Table of maximum atomic spin moment and substitution energy for tungsten-doped crystals

The maximum atomic spin moment and substitution energy given below were computed for 8 tungsten-doped crystals at the PBEsol level, with Quantum ESPRESSO used for all runs.

| crystal | crystal structure | defect | max. spin moment of an atom (μB) | substitution energy (eV) |
|---|---|---|---|---|
| MnMoO4 | P2/c | W-doped, cell of 24 atoms | 3.7 | -0.557 |
| TaNbAlCo | F-43m | W-doped, cell of 32 atoms | 0.7 | -0.072 |
| HfCoSi | half-Heusler | W-doped, cell of 24 atoms | 0.0 | 0.049 |
| CrN | rock salt | W-doped, cell of 32 atoms | 1.9 | 0.294 |
| VO2 | P4_2/mnm | W-doped, +1.6% biaxial strain in the (001) plane, cell of 24 atoms | 1.0 | 0.872 |
| Li2Cr3TeO8 | R-3m | W-doped, cell of 28 atoms | 2.4 | 1.192 |
| Cu2ZnSnS4 | I-42m | W-doped, cell of 40 atoms | 0.8 | 1.450 |
| TaCrO4 | Cmmm | W-doped, cell of 24 atoms | 2.3 | 2.749 |

No clear relation between substitution energy and maximum atomic spin moment is seen in this table.

Only neutral defects are considered. Their energies are for atoms exchanged with the pure elements.